### Minimum direct gap and formation energy for crystals that contain chromium

The table gives minimum direct gap and formation energy for 17 crystals that contain chromium, calculated with PBEsol in VASP.

| crystal | structure | minimum direct gap (eV) | formation energy (eV/atom) |
|---|---|---|---|
| ZnCr2O4 | I4_1/amd | 1.2 | -1.9266 |
| CrAg2O4 | Cmcm | 1.0 | -1.0827 |
| SrCrO4 | P2_1/c | 2.8 | -2.4670 |
| CrWMoTeO12 | P4 | 0.2 | -1.6014 |
| MnCrCdO4 | C2/c | 0.6 | -1.6537 |
| CrSnO5 | Pm | 1.1 | -1.4444 |
| BaSr2TiCrO8 | R3m | 1.5 | -2.7969 |
| CrSbO3 | R3c | 1.5 | -1.6120 |
| NaLiCrO4 | Cmcm | 2.7 | -2.0241 |
| MnCr2O4 | I4_1md | 1.2 | -1.8826 |
| CrPbO4 | P2_1/c | 1.7 | -1.7219 |
| MgCrO4 | Cmcm | 2.4 | -2.2094 |
| Cr2AgBiO8 | I-4 | 1.3 | -1.5078 |
| CrBiO3 | R3c | 1.3 | -1.6509 |
| CrF3 | R-3c | 1.7 | -2.6102 |
| K2CrO4 | Cmcm | 3.1 | -2.0570 |
| Mg2CrMoO8 | Amm2 | 2.6 | -2.2855 |

Broadly, as the minimum direct gap rises here, the formation energy falls. Not every pair follows the tendency. NaLiCrO4 has a larger minimum direct gap than BaSr2TiCrO8 (2.7 eV and 1.5 eV), but its formation energy is higher (-2.0241 eV/atom and -2.7969 eV/atom). At the top of the range in minimum direct gap stands K2CrO4, with 3.1 eV. At the bottom stands CrWMoTeO12, with 0.2 eV.